How crystals that contain niobium compare in densities of states near the Fermi level

Calculations with PBE in Quantum ESPRESSO 7.5 supply the densities of states near the Fermi level of 16 crystals that contain niobium, which the following table sets side by side. Before these calculations, PBEsol relaxes the crystal structures. Unlike the other columns, the mean atomic mass needs no calculation beyond the formula itself.

```
crystal               DOS within 0.2 eV of the Fermi level (states/eV per atom)  mean atomic mass (u)
HfNbSi4 (Amm2)                                                              0.4                    64
Nb4CN2 (I4/mmm)                                                             0.5                    59
TiNb2N3 (P-3m1)                                                             0.4                    46
TiNbMo2 (Imm2)                                                              0.8                    83
TaNb2N3 (Amm2)                                                              0.1                    68
TaNbP2 (Pmm2)                                                               0.2                    84
ZrNbO4 (R-3m)                                                               0.9                    41
TiNbO4 (P-4m2)                                                              0.7                    34
HfNbPb2O6 (P4/mmm)                                                          0.4                    78
TaNbCN (P6_3mc)                                                             0.3                    75
TaNb3N4 (P3m1)                                                              0.3                    64
Nb6InSn (Pm-3)                                                              1.5                    99
Nb3MoO6 (R3)                                                                0.6                    47
Nb2W3 (I4/mmm)                                                              0.5                   147
NbMoCN (R3m)                                                                0.4                    54
Ti2Ta2NbIr5 (P4/mmm)                                                        0.8                   151
```

The highest density of states near the Fermi level belongs to Nb6InSn (1.5 states/eV per atom) and the lowest to TaNb2N3 (0.1 states/eV per atom). This set of crystals reveals no clear connection between the mean atomic mass and the density of states near the Fermi level. Compare TiNbMo2 and TaNbP2: almost equal in mean atomic mass (83 u and 84 u), they part ways in density of states near the Fermi level (0.8 states/eV per atom and 0.2 states/eV per atom).